Computed density of states near the Fermi level and substitution energy for a set of point defects in crystals that contain aluminium

Values of density of states near the Fermi level and substitution energy are given for 13 point defects in crystals that contain aluminium. They were obtained from PBEsol calculations run in CP2K.

| crystal | crystal structure | defect | DOS within 0.4 eV of the Fermi level (states/eV per atom) | substitution energy (eV) |
|---|---|---|---|---|
| TiTaAl6 | Cmmm | Mg-doped, cell of 32 atoms | 0.3 | 2.231 |
| Al6CoCu2Ag | P3m1 | Mg-doped, cell of 30 atoms | 0.3 | 2.138 |
| Ti3Al8W | Amm2 | Mn-doped, cell of 36 atoms | 0.5 | 1.237 |
| Ti2Al2RhRu3 | P4/mmm | Au-doped, cell of 32 atoms | 0.5 | 0.969 |
| Al7Cu | P2/m | Sn-doped, cell of 32 atoms | 0.4 | 0.899 |
| LuAl2 | cubic Laves | Ca-doped, cell of 24 atoms | 0.5 | 0.706 |
| AlBSb2 | R3m | Hg-doped, cell of 28 atoms | 0.2 | 0.656 |
| HfNbAlC | P-3m1 | Sc-doped, cell of 32 atoms | 0.4 | 0.539 |
| AlMoB | Cmcm | Ga-doped, cell of 30 atoms | 0.2 | 0.327 |
| Al4Ag | P-6m2 | Ga-doped, cell of 40 atoms | 0.4 | 0.018 |
| NbAl5 | R-3c | Si-doped, cell of 36 atoms | 0.3 | −0.079 |
| Al4CuRu | R-3m | Si-doped, cell of 24 atoms | 0.4 | −0.160 |
| NbAlCo2 | Heusler | Ir-doped, cell of 32 atoms | 0.4 | −0.299 |

Sorting by substitution energy does not bring the values of density of states near the Fermi level into any recognizable order. Each defect is neutral, and its energy counts the exchanged atoms against the pure elements.